Here we look at 9 films that contain germanium. For each one the table gives work function, density of states near the Fermi level and surface energy, calculated with PBE using Quantum ESPRESSO.

| crystal | crystal structure | film | work function (eV) | DOS within 0.2 eV of the Fermi level (states/eV per atom) | surface energy (J/m²) |
|---|---|---|---|---|---|
| Pd2Ir2SiGe(11-20) | P3m1 | 4.1 Å | 4.83 | 0.8 | 1.571 |
| PtGe(100) | Pnma | 11.6 Å | 4.76 | 0.3 | 1.258 |
| CoPdSiGe(110) | P4mm | 9.3 Å | 4.72 | 0.6 | 0.858 |
| CaCo2Ge2(101) | I4/mmm | 11.1 Å | 4.36 | 0.7 | 1.469 |
| WSiGe(010) | Cmcm | 4.0 Å | 4.34 | 0.4 | 1.522 |
| GePb2(100) | I-4m2 | 7.0 Å | 4.03 | 0.3 | 0.323 |
| Zr2SiGe(010) | P2_1/m | 5.8 Å | 3.73 | 0.4 | 1.620 |
| LaAlGe(110) | I4_1md | 7.7 Å | 3.55 | 0.5 | 0.953 |
| YPdGe(110) | half-Heusler | 6.8 Å | 3.52 | 0.7 | 1.081 |

The work function is largest for Pd2Ir2SiGe(11-20) (4.83 eV) and smallest for YPdGe(110) (3.52 eV). The surface energy and the work function show no clear relation in this table.